**Calculated values: Young's modulus and density of crystals of four elements**

In the following table, 9 crystals of four elements are compared by their Young's modulus and density, as calculated with SevenNet-l3i5 in SevenNet. No calculation is involved in the mean atomic mass, which is obtained from the formula of each crystal.

```
crystal	structure	Young's modulus (GPa)	density (g/cm³)	mean atomic mass (u)
Si6GeSnO16	Immm	393.41	4.88	26
Mg2GeSnO6	Cm	121.83	4.56	34
Rb2KCrF6	Fm-3m	34.60	3.42	38
LiNb4O5F	P4/mmm	131.53	5.43	43
Al2Ga2AsP3	Fmm2	97.07	3.50	45
Ni3IrSi3Ge	Pm	132.14	8.28	66
Al2In2As3P	Amm2	74.41	4.36	67
Ta2CrWP4	P3m1	247.57	10.05	90
LaRu3SiGe	P6_3/mmc	145.67	8.60	90
```

In most cases, a crystal with a higher Young's modulus than another also has the higher density of the two. The tendency does not hold for Si6GeSnO16 and Ni3IrSi3Ge: Si6GeSnO16 has the higher Young's modulus of the two, 393.41 GPa against 132.14 GPa, but its density, 4.88 g/cm³, is lower than that of Ni3IrSi3Ge, 8.28 g/cm³.